### Comparing Debye temperature and density in crystals of three elements

Each row is one of 16 crystals of three elements, with its Debye temperature and density as calculated with PET-OMat-S in UPET.

```
crystal                    elastic Debye temperature (K)  density (g/cm³)
Ta4Co7Ni (C2/m)                                    419.0           13.069
Cu3AsSe4 (P-43m)                                   209.4            5.458
NiCu5Sn2 (Pmm2)                                    291.1            9.027
LiBiS2 (R-3m)                                      245.0            5.354
ReMoO6 (P4/mmm)                                    676.0            5.701
Nb3VP4 (Pmm2)                                      568.4            6.053
Ga2HgSe4 (I-4)                                     197.3            5.716
GaFeCo2 (Heusler)                                  461.2            8.639
Cs2SiF6 (Fm-3m)                                    156.6            3.653
In12FeOs3 (Amm2)                                   270.9            9.116
Au2As2P (C2/m)                                     188.3            8.629
MoSi3C4 (P-43m)                                    726.4            4.213
Ta2NbSi6 (C222)                                    545.6            7.809
PbZrO3 (cubic perovskite)                          427.1            7.839
Ga2InN3 (Imm2)                                     516.7            6.271
HfVO4 (Pc)                                         528.5            7.442
```

If we look down the density column, Ta4Co7Ni has the highest density, 13.069 g/cm³, while Cs2SiF6 has the lowest density, 3.653 g/cm³. As for Debye temperature and density, I can't see a clear link between them in these numbers. Averaging the density over the 3 crystals that contain silicon gives 5.225 g/cm³. Over the others it gives 7.563 g/cm³.